**Notes on surface energy and mean nearest-neighbour distance of films that contain magnesium**

I used SevenNet 0.13.0 with SevenNet-0 to calculate the surface energy and mean nearest-neighbour distance of the 8 films that contain magnesium in this table.

```
crystal	crystal structure	film	surface energy (J/m²)	mean nearest-neighbour distance (Å)
Mg4AlSb(11-20)	R-3m	4.7 Å	0.5	2.86
MgZnF4(100)	P-42_1m	9.5 Å	0.6	1.99
MgTi2O5(001)	Cmcm	15.2 Å	1.0	1.87
Mg2ZnO3(010)	Immm	8.5 Å	0.8	2.11
MgZn4S5(11-20)	R3m	7.8 Å	0.5	2.31
K2MgCl4(100)	I4/mmm	7.4 Å	0.2	2.68
MgCdSeS(11-20)	P3m1	4.2 Å	0.3	2.45
Mg3N2(11-20)	R-3c	5.4 Å	1.3	2.04
```

Of all entries, Mg3N2(11-20) comes out with the highest surface energy (1.3 J/m²). The lowest surface energy is that of K2MgCl4(100), at 0.2 J/m². Sorting by surface energy roughly reverses the order by mean nearest-neighbour distance, since higher surface energies tend to come with smaller mean nearest-neighbour distances. One pair that does not fit is Mg4AlSb(11-20) (surface energy 0.5 J/m², mean nearest-neighbour distance 2.86 Å) and MgCdSeS(11-20) (surface energy 0.3 J/m², mean nearest-neighbour distance 2.45 Å). The surface energy of Mg4AlSb(11-20) is higher, and still its mean nearest-neighbour distance is larger.